Using VASP at the r2SCAN level, we have calculated the band gap, density and mean nearest-neighbour distance of 11 crystals of space group C2/m. The results are collected in the table below.

| crystal | band gap (eV) | density (g/cm³) | mean nearest-neighbour distance (Å) |
|---|---|---|---|
| Ba3Ge7Pb2 | 0.00 | 6.713 | 2.9323 |
| TaMo7 | 0.00 | 11.097 | 2.7320 |
| Hf4Ta3C7 | 0.00 | 13.470 | 2.2583 |
| Zn2Al5 | 0.00 | 4.048 | 2.7750 |
| SrBiO3 | 0.56 | 7.295 | 2.2192 |
| Zr5HfN6 | 0.00 | 8.305 | 2.2689 |
| MgS2 | 1.40 | 2.401 | 2.2504 |
| Sr2PtSeO6 | 2.42 | 6.032 | 1.9833 |
| TaNbVC3 | 0.00 | 9.512 | 2.1410 |
| TaNb2P3 | 0.00 | 7.895 | 2.5262 |
| WSnTeSe3 | 0.00 | 6.526 | 2.6085 |

Values of the mean nearest-neighbour distance range from 1.9833 Å for Sr2PtSeO6 to 2.9323 Å for Ba3Ge7Pb2. On the whole, the data show an inverse tendency, with a smaller mean nearest-neighbour distance mostly found alongside a larger band gap. MgS2 and TaNbVC3 run counter to this tendency. The band gap of MgS2 (1.40 eV) exceeds that of TaNbVC3 (0.00 eV), whereas the mean nearest-neighbour distance of MgS2 (2.2504 Å) is larger than that of TaNbVC3 (2.1410 Å).